We calculated volume per atom and minimum direct gap for 10 crystals that contain silicon with GFN1-xTB. Tblite was used for all runs. The results are listed below.

| crystal | structure | volume per atom (Å³) | minimum direct gap (eV) |
|---|---|---|---|
| Si2Ge3 | R3m | 23.3 | 0.5 |
| Si3Ge2 | R-3m | 22.8 | 0.7 |
| Si3Ge2 | Cm | 22.9 | 0.7 |
| SiGe2 | P3m1 | 23.5 | 0.7 |
| Si3Ge2 | R3m | 22.9 | 1.0 |
| TiSi2N4 | I-42d | 10.3 | 1.1 |
| ZrSi3C4 | P3m1 | 12.6 | 1.1 |
| ZrSi3C4 | Amm2 | 12.5 | 1.3 |
| Si5SnC6 | C2 | 11.5 | 2.0 |
| Si5SnN8 | R-3m | 9.3 | 2.2 |

- For Si5SnN8 the minimum direct gap is 2.2 eV, the largest value here. For Si2Ge3 it is 0.5 eV, the smallest value.
- In most cases, the crystal with the larger minimum direct gap has the smaller volume per atom.
- Compare Si3Ge2 (R3m) with Si3Ge2 (R-3m). The minimum direct gap is 1.0 eV for Si3Ge2 (R3m) and 0.7 eV for Si3Ge2 (R-3m). The volume per atom is 22.9 Å³ for Si3Ge2 (R3m) and 22.8 Å³ for Si3Ge2 (R-3m), so Si3Ge2 (R3m) has the larger volume per atom despite its larger minimum direct gap.